### Table of outward shift of the neighbours and maximum shift of a host atom for point defects in crystals that contain aluminium

We calculated the outward shift of the neighbours and maximum shift of a host atom of 16 point defects in crystals that contain aluminium with SevenNet-0 in SevenNet. The table reports the results.

```
crystal    crystal structure                                                                                         defect  mean outward shift of neighbours (Å)  max. shift of a host atom (Å)
AlAgTeSe          I2_12_12_1                                                            Al-on-Te antisite, cell of 32 atoms                                  -0.1                          0.180
AlIn3O6                   R3                                              Al-on-In antisite (site 2 of 3), cell of 40 atoms                                  -0.2                          0.247
Al2O3                   C2/m                                                      O vacancy (site 2 of 3), cell of 59 atoms                                  -0.1                          0.165
LaYAl2O6                 R32                                                             La-on-Y antisite, cell of 40 atoms                                   0.1                          0.101
Al5Rh2              P6_3/mmc                                                     Rh vacancy (9-fold site), cell of 27 atoms                                  -0.1                          0.148
MgAlInO4                 R3m                                                            Al-on-In antisite, cell of 28 atoms                                  -0.2                          0.189
AlGaO3                    Cm                                                     Al vacancy (4-fold site), cell of 29 atoms                                   0.2                          0.265
Al3Ru2                I4/mmm                                                            Al-on-Ru antisite, cell of 25 atoms                                   0.0                          0.299
AlInO3                   R3c                                                            Al-on-In antisite, cell of 40 atoms                                  -0.2                          0.234
YScAlN3                 P3m1                                                             Y-on-Sc antisite, cell of 24 atoms                                   0.1                          0.087
InAlN2                  P3m1  N vacancy (next to 3 Al and 1 In), +1.5% biaxial strain in the (0001) plane, cell of 35 atoms                                   0.2                          0.343
Al4Bi2O9                Pbam                                                     Al vacancy (4-fold site), cell of 29 atoms                                   0.2                          1.029
TaAlPb2O6             P4/mmm                                                            Ta-on-Pb antisite, cell of 30 atoms                                   0.0                          0.398
Al6AsP5                 P3m1                                                     Al vacancy (site 3 of 6), cell of 47 atoms                                  -0.3                          0.311
AlGa3P4                 Pmm2                                              Al-on-Ga antisite (site 2 of 2), cell of 32 atoms                                   0.0                          0.014
Al2AsP                   R3m  Al vacancy (next to 1 As and 3 P), +1.2% biaxial strain in the (0001) plane, cell of 51 atoms                                  -0.2                          0.377
```

In these data, the maximum shift of a host atom and the outward shift of the neighbours appear unrelated.